Calculated with PBEsol in Quantum ESPRESSO 7.5, the ionisation energy and minimum direct gap of 8 films with (110) faces are collected in the table below.

| crystal | crystal structure | film | ionisation energy (eV) | minimum direct gap (eV) |
|---|---|---|---|---|
| SiGe(110) | zinc blende | 17.7 Å, H-capped | 4.405 | 0.74 |
| TiO2(110) | P4_2/mnm | 16.2 Å | 7.326 | 1.67 |
| MgZnO2(110) | – | 8 Å, Zn at the surface | 4.586 | 2.68 |
| BaSrF4(110) | – | 8 Å, Ba at the surface | 6.212 | 5.47 |
| CdSe(110) | zinc blende | 12.9 Å | 5.670 | 1.09 |
| CdS(110) | zinc blende | 12.4 Å | 5.977 | 1.44 |
| In2SbP(110) | – | 8 Å, Sb at the surface | 4.251 | 0.66 |
| InP(110) | zinc blende | 10.4 Å | 5.175 | 1.10 |

Crystals with a higher ionisation energy mostly have a larger minimum direct gap as well. The tendency fails for CdSe(110) and MgZnO2(110). Although CdSe(110) has the higher ionisation energy, 5.670 eV against 4.586 eV, its minimum direct gap of 1.09 eV is smaller than the 2.68 eV of MgZnO2(110).